The table below lists the formation energy, density and basal-plane product of resistivity and mean free path of 13 crystals of space group P4/mmm that contain rhodium, all calculated with r2SCAN in the unnamed code.

```
crystal   formation energy (eV/atom)  density (g/cm³)  basal-plane product of resistivity and mean free path (×10⁻¹⁶ Ω m²)
AgRh3                         0.1343           11.857                                                                 5.69
NbRh                         −0.4539           10.402                                                                 5.84
Rh2WMo                       −0.1732           13.846                                                                 7.07
RhW                          −0.1539           16.272                                                                 7.46
Cu2AgRh                       0.1069           10.462                                                                 8.37
In2Rh                        −0.4223            8.719                                                                 9.18
NbRhIr2                      −0.6477           16.389                                                                11.18
AlRh2Mo                      −0.6547            9.854                                                                12.75
Al3NiRh2                     −0.9874            7.500                                                                12.95
AlRh2W                       −0.6445           12.456                                                                13.47
Al3Rh2Ru                     −1.0551            8.127                                                                14.13
Al2RhIr                      −1.1063           10.896                                                                20.12
NbNi2Rh                      −0.3725           10.073                                                                32.79
```

There is a general tendency for the formation energy to be lower in crystals whose basal-plane product of resistivity and mean free path is larger. This is not without exceptions. NbNi2Rh, whose basal-plane product of resistivity and mean free path of 32.79 ×10⁻¹⁶ Ω m² is larger than that of AlRh2Mo (12.75 ×10⁻¹⁶ Ω m²), has a formation energy of −0.3725 eV/atom, which is higher than the −0.6547 eV/atom of AlRh2Mo.